Films with (11-20) faces compared by ionisation energy and electron affinity

For 13 films with (11-20) faces, the ionisation energy and electron affinity were computed with vdW-DF-cx, using SIESTA. The results are given in the table. We took the structures as relaxed with PBEsol and did not relax them again.

| crystal | crystal structure | film | ionisation energy (eV) | electron affinity (eV) |
|---|---|---|---|---|
| Mg3P2(11-20) | P-3m1 | 10.3 Å | 4.247 | 3.32 |
| Li2NbBiO6(11-20) | R-3 | 10.4 Å | 7.091 | 6.25 |
| Ga2PN(11-20) | R3m | 7.0 Å | 5.200 | 4.13 |
| Ta6BiAs2P3(11-20) | – | 10 Å, Bi at the surface | 4.132 | 4.07 |
| Al2Ga3SbAs4(11-20) | R3m | 4.1 Å | 5.199 | 3.53 |
| GaInSb2(11-20) | R3m | 8.9 Å | 4.508 | 3.79 |
| AlAuTe2(11-20) | R3m | 8.9 Å | 5.159 | 3.79 |
| LiNbO3(11-20) | R3c | 5.1 Å | 6.246 | 2.75 |
| Al3As2P(11-20) | P3m1 | 5.9 Å | 5.297 | 5.03 |
| Hf2VSi3C6(11-20) | – | 10 Å, V at the surface | 4.264 | 4.20 |
| B2PN(11-20) | R3m | 8.7 Å | 4.862 | 4.66 |
| CdPbSeS(11-20) | R3m | 4.1 Å | 5.061 | 3.17 |
| Ga2BiAs(11-20) | R3m | 8.5 Å | 4.320 | 3.71 |

Of all the crystals listed, Li2NbBiO6(11-20) has the largest electron affinity, at 6.25 eV. The smallest value belongs to LiNbO3(11-20), at 2.75 eV. In this table there is no clear relation between the ionisation energy and the electron affinity. If we separate out the 3 crystals that contain bismuth, their mean electron affinity comes to 4.68 eV, against 3.84 eV for the rest. Although the ionisation energy of Al2Ga3SbAs4(11-20) (5.199 eV) is close to that of Al3As2P(11-20) (5.297 eV), their electron affinities differ clearly, at 3.53 eV and 5.03 eV.